For 10 oxygen vacancies, the gap between filled and empty levels and defect formation energy were computed with PBEsol in GPAW. The table shows them.

```
crystal,crystal structure,defect,gap between filled and empty levels (eV),defect formation energy (eV)
Zr2HfTiO8,Cmmm,"O vacancy (next to 1 Ti and 2 Zr), cell of 23 atoms",0.05,6.5
La2O3,P-3m1,"O vacancy (4-fold site), cell of 29 atoms",0.46,6.6
WMoPb2O8,I-4,"O vacancy (next to 1 W), cell of 23 atoms",0.98,5.0
Zn5CdO6,R3,"O vacancy (site 3 of 4), cell of 23 atoms",1.00,4.0
GeSn3O8,Pmmm,"O vacancy (site 4 of 4), cell of 23 atoms",1.20,3.9
HfTi2GeO8,C222,"O vacancy (next to 1 Ge, 1 Hf and 1 Ti), cell of 35 atoms",1.44,4.4
SiSn3O8,Immm,"O vacancy (next to 1 Si), cell of 35 atoms",1.59,3.9
Ta3SbO10,Pm,"O vacancy (site 8 of 10), cell of 27 atoms",2.33,2.0
Mg2ZnO3,Immm,"O vacancy (site 2 of 2), +1.5% biaxial strain in the (001) plane, cell of 29 atoms",2.40,5.5
BiAsO4,I4_1/a,"O vacancy, cell of 23 atoms",2.66,1.9
```

There is a tendency for the gap between filled and empty levels to be smaller in crystals whose defect formation energy is higher. Compare the O vacancy in Mg2ZnO3 with the O vacancy in GeSn3O8: defect formation energy 5.5 eV against 3.9 eV, gap between filled and empty levels 2.40 eV against 1.20 eV. The defect formation energy of the O vacancy in Mg2ZnO3 is higher, and still its gap between filled and empty levels is larger. The gap between filled and empty levels ranges from 0.05 eV for the O vacancy in Zr2HfTiO8 to 2.66 eV for the O vacancy in BiAsO4. All defects here are neutral. Their energies refer to atoms exchanged with the pure elements.